## Table of mean nearest-neighbour distance and density of states near the Fermi level for films with (100) faces

Calculated mean nearest-neighbour distance and density of states near the Fermi level are given below for 7 films with (100) faces. All values were obtained with PBEsol using GPAW 26.7.0.

| crystal | crystal structure | film | mean nearest-neighbour distance (Å) | DOS within 0.2 eV of the Fermi level (states/eV per atom) |
|---|---|---|---|---|
| Ag3Sn(100) | Pmmn | 7.2 Å | 2.9110 | 0.304 |
| AlCuAg(100) | I4mm | 6.3 Å | 2.5408 | 0.400 |
| TaGa3(100) | – | 10 Å, Ga at the surface | 2.6780 | 0.430 |
| Ga13W6Ge2(100) | – | 14 Å, Ge at the surface | 2.6214 | 0.526 |
| ZrGa3(100) | – | 10 Å, Ga at the surface | 2.7293 | 0.597 |
| Ti3AlSi2(100) | – | 10 Å, Al at the surface | 2.4703 | 0.686 |
| CoNiCuRu(100) | I-4m2 | 7.1 Å | 2.4129 | 1.616 |

As a rule, though not always, a higher density of states near the Fermi level comes with a smaller mean nearest-neighbour distance. Compare ZrGa3(100) and AlCuAg(100): the density of states near the Fermi level is higher for ZrGa3(100) (0.597 states/eV per atom as opposed to 0.400 states/eV per atom), yet the mean nearest-neighbour distance of ZrGa3(100) is larger, at 2.7293 Å against 2.5408 Å.